## Point defects in crystals that contain tungsten: change in volume per atom, distance to the site's neighbours and density of states near the Fermi level

The table lists the change in volume per atom, distance to the site's neighbours and density of states near the Fermi level of 13 point defects in crystals that contain tungsten, calculated with PBEsol in GPAW 26.7.0.

| crystal | crystal structure | defect | change in volume (%) | mean distance to neighbours (Å) | DOS within 0.4 eV of the Fermi level (states/eV per atom) |
|---|---|---|---|---|---|
| WSiC2 | P3m1 | 16.7% B | -2.84 | 1.78 | 0.336 |
| Zr3W3C5 | Cm | 16.7% Hf | -0.25 | 2.25 | 0.363 |
| W3Mo5N8 | P-6m2 | 12.5% P | 4.88 | 2.44 | 0.425 |
| Cu5W | P6_322 | 25% Nb | 0.67 | 2.61 | 0.644 |
| WSi2 | I4/mmm | Ta-doped, −0.5% biaxial strain in the (001) plane, cell of 27 atoms | 0.53 | 2.62 | 0.175 |
| W2Si3Ge | Cm | 16.7% Ga | 0.03 | 2.66 | 0.192 |
| NbWSi4 | C2/m | 16.7% Hf, −3% biaxial strain in the (001) plane | 0.62 | 2.66 | 0.252 |
| W2B | I4/mcm | 6.25% Mn | -1.41 | 2.71 | 0.548 |
| WSiGe | P4/mmm | Sn-doped, cell of 24 atoms | 1.91 | 2.74 | 0.212 |
| Al5CuWMo | P4/mmm | Zn-doped, cell of 32 atoms | -0.19 | 2.78 | 0.174 |
| NbWMo | P3m1 | 16.7% Ag | 0.52 | 2.80 | 0.662 |
| Nb2W2Mo | Cm | 25% Zr | 1.86 | 2.82 | 0.685 |
| TiWSi2Ge2 | F222 | 25% V | -0.78 | 2.84 | 0.420 |

Within this table, density of states near the Fermi level does not follow distance to the site's neighbours in any evident way. For NbWMo with 16.7% Ag and TiWSi2Ge2 with 25% V, distance to the site's neighbours agrees closely (2.80 Å against 2.84 Å), but density of states near the Fermi level does not (0.662 states/eV per atom against 0.420 states/eV per atom). The density of states near the Fermi level of Nb2W2Mo with 25% Zr, 0.685 states/eV per atom, is the maximum of the set. The minimum, 0.174 states/eV per atom, belongs to Zn-doped Al5CuWMo. Mean density of states near the Fermi level: 0.265 states/eV per atom for the 6 crystals that contain silicon, 0.500 states/eV per atom for the rest.